Table of distance to the site's neighbours and change in volume per atom for point defects in crystals that contain aluminium

The table below holds distance to the site's neighbours and change in volume per atom for 12 point defects in crystals that contain aluminium. All values were calculated with HSE06 using the unnamed code.

| crystal | crystal structure | defect | mean distance to neighbours (Å) | change in volume (%) |
|---|---|---|---|---|
| Sr3Al2O6 | I4/mmm | P-doped, cell of 44 atoms | 2.24 | 4.309 |
| Nb2AlC | P6_3/mmc | 25% Sn | 3.04 | 2.221 |
| Sr3NbAl2O9 | P-3m1 | 16.7% La | 2.71 | -0.058 |
| BaLaAlS4 | P2_1/m | Si-doped, cell of 28 atoms | 2.12 | -1.119 |
| TaAl3 | I4/mmm | Fe-doped, cell of 36 atoms | 2.81 | 0.032 |
| Al2Cu | I4/mcm | 6.25% V | 2.56 | 0.613 |
| AlRu | CsCl type | 12.5% Sb | 2.61 | 2.667 |
| Nb2AlMo2C3 | P6_3/mmc | 16.7% Cd | 3.03 | 0.639 |
| Al | I4/mmm | 3.12% Ir | 2.76 | -2.059 |
| AlSiP3 | Pnma | As-doped, cell of 40 atoms | 2.35 | 0.472 |
| AlAs | zinc blende | Nb-doped, cell of 54 atoms | 2.55 | 0.678 |
| Al3Ir | P6_3/mmc | 1.85% Ga | 2.75 | 0.044 |

Checked change in volume per atom against distance to the site's neighbours: no clear connection in these data. Range of change in volume per atom: from -2.059 % for Al with 3.12% Ir to 4.309 % for P-doped Sr3Al2O6.